## Oxygen interstitials: maximum shift of a host atom, density of states near the Fermi level and defect formation energy

Below are 10 oxygen interstitials with their maximum shift of a host atom, density of states near the Fermi level and defect formation energy. I computed every value in the unnamed plane-wave code at the PBEsol level.

| crystal | crystal structure | defect | max. shift of a host atom (Å) | DOS within 0.4 eV of the Fermi level (states/eV per atom) | defect formation energy (eV) |
|---|---|---|---|---|---|
| Ti6NO2 | P-31m | O interstitial, cell of 28 atoms | 0.090 | 0.618 | -4.86 |
| TiO | P-62m | O interstitial, cell of 37 atoms | 0.093 | 0.168 | 2.45 |
| TiSi | Pnma | O interstitial, cell of 33 atoms | 0.193 | 0.452 | -1.36 |
| Rh | fcc | O interstitial, cell of 28 atoms | 0.222 | 1.298 | 1.83 |
| Zr2Ti2Si3Ge | Pm | O interstitial, cell of 33 atoms | 0.233 | 0.425 | -2.02 |
| Cu6SnO8 | Fm-3m | O interstitial, cell of 31 atoms | 0.262 | 0.541 | 0.69 |
| ScPd6Sb | P4/mmm | O interstitial, cell of 33 atoms | 0.309 | 0.436 | 0.38 |
| NbV3O8 | Cmmm | O interstitial, cell of 25 atoms | 0.454 | 0.397 | 0.67 |
| Ba6Bi3O2 | I4/mmm | O interstitial, cell of 34 atoms | 0.457 | 0.610 | -2.21 |
| ZrTiN2 | P4/mmm | O interstitial, cell of 33 atoms | 0.538 | 0.396 | -0.04 |

Of all the crystals here, the O interstitial in ZrTiN2 has the largest maximum shift of a host atom (0.538 Å) and the O interstitial in Ti6NO2 the smallest maximum shift of a host atom (0.090 Å). I could not find a clear link between the maximum shift of a host atom and the density of states near the Fermi level in these data.

These are neutral defects. Any atom added or removed is taken from or given to the pure element.